For each of 7 films that contain barium, the table gives the minimum direct gap and ionisation energy as calculated with PBEsol in SIESTA 5.4.2. The crystal structures used here had been relaxed beforehand with PBE.

\begin{tabular}{lrrrr}
\hline
crystal & crystal structure & film & minimum direct gap (eV) & ionisation energy (eV) \\
\hline
Ba3ZnP2S(110) & P4/mmm & 9.9 Å & 0.6 & 2.80 \\
Ba2AgAuBi2(11-20) & P-6m2 & 5.0 Å & 0.9 & 3.31 \\
Ba2PdO3(100) & Immm & 3.9 Å & 1.0 & 1.37 \\
Ba2ZnMoO6(110) & Fm-3m & 8.7 Å & 1.6 & 5.16 \\
BaSrS2(001) & – & 12 Å, Ba at the surface & 2.2 & 3.35 \\
Ba2LaTaO6(010) & C2/m & 6.1 Å & 2.7 & 4.24 \\
Ba2LaNbO6(010) & C2/m & 6.1 Å & 2.8 & 4.33 \\
\hline
\end{tabular}

The highest ionisation energy in the table belongs to Ba2ZnMoO6(110) (5.16 eV), the lowest to Ba2PdO3(100) (1.37 eV). Crystals with a larger minimum direct gap mostly have a higher ionisation energy as well. Ba2LaTaO6(010) does not follow this: its minimum direct gap is larger than that of Ba2ZnMoO6(110) (2.7 eV against 1.6 eV), yet its ionisation energy is lower (4.24 eV against 5.16 eV).